**Calculated lattice parameter a, formation energy and density for crystals of space group P4mm that contain platinum**

This table holds the lattice parameter a, formation energy and density of 8 crystals of space group P4mm that contain platinum, calculated with LDA in SIESTA.

```
crystal	a (Å)	formation energy (eV/atom)	density (g/cm³)
Al3NiCuPt	2.95	-0.66	8.75
Al3NiPtRu	3.00	-0.85	9.45
Al3NiPtRh	2.91	-0.92	9.45
Al3PtRhIr	2.88	-1.02	11.77
TiAlPt2	3.37	-0.85	12.75
Ag2Au3Pt	2.83	0.01	17.13
AgAu3PtIr	2.78	0.12	18.98
Au3PtIr2	2.77	0.08	20.94
```

As a rule in this table, a larger lattice parameter a goes together with a lower density. An exception is TiAlPt2: its lattice parameter a is larger than that of Al3NiPtRh (3.37 Å against 2.91 Å), yet its density is higher (12.75 g/cm³ against 9.45 g/cm³). I get the largest lattice parameter a for TiAlPt2, at 3.37 Å, and the smallest lattice parameter a for Au3PtIr2, at 2.77 Å.